# Elastic constant C33 and volume per atom calculated for crystals of space group P3m1

PET-OMAD-S calculations with UPET were performed for 13 crystals of space group P3m1, and the resulting elastic constant C33 and volume per atom are given in the table.

```
crystal       C33 (GPa)  volume per atom (Å³)
Mg3Te2Se             59                 30.81
Zn2CdTe3             83                 30.02
ZnBe2Cd3Se5S        135                 22.67
GaIn2SbN2            90                 18.57
Ti3Ta2              238                 17.30
Ga5BSb2N4           137                 14.90
CaGeBH              138                 12.87
Ti3Al2W3C4          334                 12.01
Zr2TaC2N            396                 11.82
Nb6WC2O5             77                 11.77
GaBSbN3             307                 10.96
Ta4VWC6             457                 10.47
HfTiWN3             366                 10.23
```

Crystals with a larger volume per atom tend to show a lower elastic constant C33. One counterexample is found in Ti3Ta2, whose volume per atom is larger than that of Nb6WC2O5 (17.30 Å³ against 11.77 Å³) while its elastic constant C33 is higher (238 GPa against 77 GPa). Although the volumes per atom of Zr2TaC2N and Nb6WC2O5 are almost equal, at 11.82 Å³ and 11.77 Å³, their elastic constants C33 differ markedly, at 396 GPa and 77 GPa. With 457 GPa, the elastic constant C33 of Ta4VWC6 is the highest in the set. The lowest elastic constant C33, 59 GPa, is calculated for Mg3Te2Se.